For 11 point defects in crystals that contain aluminium, the distance to the site's neighbours, change in volume per atom and substitution energy were calculated with SevenNet-l3i5 using SevenNet, and the values are given below.

| crystal | crystal structure | defect | mean distance to neighbours (Å) | change in volume (%) | substitution energy (eV) |
|---|---|---|---|---|---|
| Zr2AlN | P6_3/mmc | P-doped, cell of 32 atoms | 2.444 | 2.3 | 1.5 |
| Zr2AlC | P6_3/mmc | S-doped, cell of 32 atoms | 2.460 | 1.4 | -1.1 |
| AlGaIn3P5 | R3m | Hg-doped, cell of 40 atoms | 2.573 | 0.7 | 1.3 |
| AlRu | R-3m | Ge-doped, −1.5% biaxial strain in the (111) plane, cell of 32 atoms | 2.577 | 0.0 | 0.6 |
| Al6CoNi | P-6m2 | Fe-doped, cell of 32 atoms | 2.590 | -0.6 | -0.2 |
| AlInSbAs | R3m | Ga-doped, cell of 28 atoms | 2.633 | -0.2 | 0.1 |
| GaAlAs2 | R3m | Cd-doped, cell of 28 atoms | 2.649 | 1.4 | 0.5 |
| ScAl2 | cubic Laves | Ge-doped, cell of 24 atoms | 2.696 | -0.8 | -0.2 |
| AlGa3InSb5 | R3m | Sn-doped, cell of 30 atoms | 2.778 | -0.1 | 0.3 |
| Ga3AlAs4 | Pm-3m | Hg-doped, cell of 32 atoms | 2.856 | 1.8 | 1.1 |
| Zn2AlCuTe4 | I-42m | Pb-doped, cell of 40 atoms | 2.994 | 2.1 | 1.1 |

Of all entries, P-doped Zr2AlN has the largest change in volume per atom, at 2.3 %, while Ge-doped ScAl2 has the smallest, at -0.8 %. Where the change in volume per atom is larger, the substitution energy is mostly higher too. One exception is given by S-doped Zr2AlC, whose change in volume per atom (1.4 %) is larger than that of Sn-doped AlGa3InSb5 (-0.1 %) while its substitution energy (-1.1 eV) is lower than that of Sn-doped AlGa3InSb5 (0.3 eV).

Neutral defects are considered throughout, with energies referred to the pure elements as the source and sink of the exchanged atoms.